# Crystals of three elements: computed elastic constant C33, bulk modulus, Debye temperature and elastic constant C11

I calculated the elastic constant C33, bulk modulus, Debye temperature and elastic constant C11 of 9 crystals of three elements with PET-MAD-S 1.6 in UPET. The results are in the table.

```
crystal	structure	C33 (GPa)	bulk modulus (GPa)	elastic Debye temperature (K)	C11 (GPa)
MgPb2Se3	P-3m1	87	53	214.81	81
MgSn2Sb2	R-3m	56	42	215.28	82
Zn2TeSe	P3m1	107	53	246.30	88
Al5GaSb6	P31m	107	51	269.77	93
ZnGeTe2	R-3m	93	53	247.39	95
AlGa4P5	I-4m2	123	78	435.15	152
HfAuGe	I4/mmm	216	145	232.52	206
Nb2BP	P6_3/mmc	364	192	606.39	321
YIn4N5	R-3m	341	179	499.23	334
```

There is a tendency for the elastic constant C33 to be higher in crystals whose elastic constant C11 is higher. Compare ZnGeTe2 with Zn2TeSe: elastic constant C11 95 GPa against 88 GPa, elastic constant C33 93 GPa against 107 GPa. The elastic constant C11 of ZnGeTe2 is higher, and still its elastic constant C33 is lower. The elastic constant C33 ranges from 56 GPa for MgSn2Sb2 to 364 GPa for Nb2BP.